The values in the following table are the maximum atomic spin moment and mean nearest-neighbour distance of 6 crystals of space group C2/m. I obtained them from LDA calculations carried out in VASP.

| crystal | max. spin moment of an atom (μB) | mean nearest-neighbour distance (Å) |
|---|---|---|
| CoNi6Pt7 | 1.761 | 2.577 |
| Fe2Ni3 | 2.339 | 2.422 |
| CrAuO2 | 2.498 | 1.986 |
| VIr3O8 | 0.500 | 1.917 |
| Li2CrO3 | 1.650 | 1.915 |
| Li2MnO3 | 2.518 | 1.914 |

Sorting the crystals by maximum atomic spin moment brings no clear order into their mean nearest-neighbour distance. The largest mean nearest-neighbour distance in the table belongs to CoNi6Pt7 (2.577 Å), the smallest to Li2MnO3 (1.914 Å).